### Crystals that contain boron compared by density of states near the Fermi level and Fermi velocity

The table below lists the density of states near the Fermi level and Fermi velocity of 7 crystals that contain boron, as calculated with PW91 in FLEUR MaX-R8.1. The calculations use structures that had previously been relaxed with PBE. Unlike the other columns, the mean atomic mass was not calculated but taken from the formula.

| crystal | structure | DOS within 0.2 eV of the Fermi level (states/eV per atom) | mean atomic mass (u) | mean Fermi velocity (×10⁵ m/s) |
|---|---|---|---|---|
| MgB2 | P6/mmm | 0.23 | 15.31 | 8.286 |
| VB | rock salt | 0.27 | 30.88 | 4.214 |
| VB | Cmcm | 0.31 | 30.88 | 3.818 |
| FePdB2 | Amm2 | 0.39 | 45.97 | 3.637 |
| NbVBC | R3m | 0.49 | 41.67 | 3.597 |
| FePtB2 | Amm2 | 0.39 | 68.14 | 3.517 |
| MnFeB2 | Amm2 | 0.54 | 33.10 | 2.988 |

Of all the crystals listed, MnFeB2 has the highest density of states near the Fermi level (0.54 states/eV per atom) and MgB2 the lowest (0.23 states/eV per atom). On the whole, the Fermi velocity is lower where the density of states near the Fermi level is higher, though the tendency is not without exceptions. An exception is NbVBC: its density of states near the Fermi level is higher than that of FePtB2 (0.49 states/eV per atom against 0.39 states/eV per atom), yet its Fermi velocity is higher (3.597 ×10⁵ m/s against 3.517 ×10⁵ m/s). The mean density of states near the Fermi level is 0.44 states/eV per atom for the 3 crystals that contain iron and 0.33 states/eV per atom for the rest of the table.